### Results for crystals of space group R-3c that contain oxygen: formation energy and minimum direct gap

We ran PBEsol calculations in SIESTA for 9 crystals of space group R-3c that contain oxygen, and the table gives their formation energy and minimum direct gap. The mean atomic mass is fixed by the chemical formula rather than computed.

| crystal | formation energy (eV/atom) | mean atomic mass (u) | minimum direct gap (eV) |
|---|---|---|---|
| La2O3 | −3.59 | 65.2 | 4.017 |
| ScAlO3 | −3.46 | 24.0 | 3.953 |
| Y2O3 | −3.72 | 45.2 | 4.535 |
| AlInO3 | −2.43 | 38.0 | 1.965 |
| LuScO3 | −3.54 | 53.6 | 2.945 |
| LaScO3 | −3.72 | 46.4 | 3.995 |
| LaLuO3 | −3.60 | 72.4 | 3.811 |
| YScO3 | −3.55 | 36.4 | 3.420 |
| Sc2O3 | −3.74 | 27.6 | 4.267 |

Crystals with a higher formation energy mostly have a smaller minimum direct gap. ScAlO3 and YScO3 go against this. The formation energy is −3.46 eV/atom for ScAlO3 and −3.55 eV/atom for YScO3, while the minimum direct gap is 3.953 eV for ScAlO3 and 3.420 eV for YScO3, so ScAlO3 has the larger minimum direct gap despite its higher formation energy. The minimum direct gap shows no steady trend along Sc2O3 4.267 eV, Y2O3 4.535 eV, La2O3 4.017 eV, although only one element is replaced, down its group. The largest minimum direct gap in the table belongs to Y2O3, at 4.535 eV. At the other end is AlInO3, with 1.965 eV.